## Computed density and mean nearest-neighbour distance of crystals that contain gold

For 8 crystals that contain gold, the density and mean nearest-neighbour distance were computed at the PET-OMAD-S level with UPET 0.3.1. The values are given in the table. The mean atomic mass was not a result of the calculations but followed from the chemical formula.

\begin{tabular}{lrrrr}
\hline
crystal & structure & mean atomic mass (u) & density (g/cm³) & mean nearest-neighbour distance (Å) \\
\hline
MgAuPt4 & P-6 & 166.93 & 18.0 & 2.7489 \\
Au2Bi & cubic Laves & 200.97 & 16.0 & 2.9669 \\
InAu4Bi & R3 & 185.28 & 15.3 & 2.8496 \\
AuAsO2 & R-3m & 75.97 & 8.8 & 2.0574 \\
CaAuSb & P6\_3/mmc & 119.60 & 8.0 & 2.8917 \\
NaAuRe2O8 & I-4 & 60.03 & 7.3 & 1.8617 \\
ZnAu2SiS4 & I-42m & 76.96 & 6.4 & 2.2602 \\
Li3AuS2 & Ibam & 46.99 & 4.7 & 2.3898 \\
\hline
\end{tabular}

Across the table, the mean nearest-neighbour distance and the mean atomic mass mostly increased together. The tendency did not hold for Li3AuS2 compared with AuAsO2: with a larger mean nearest-neighbour distance (2.3898 Å against 2.0574 Å), Li3AuS2 had a lower mean atomic mass, 46.99 u against 75.97 u. The calculations placed Au2Bi at the top of the range in mean nearest-neighbour distance, with 2.9669 Å, and NaAuRe2O8 at the bottom, with 1.8617 Å. For InAu4Bi and CaAuSb, the mean nearest-neighbour distance was almost equal (2.8496 Å against 2.8917 Å), whereas the mean atomic mass differed clearly (185.28 u against 119.60 u).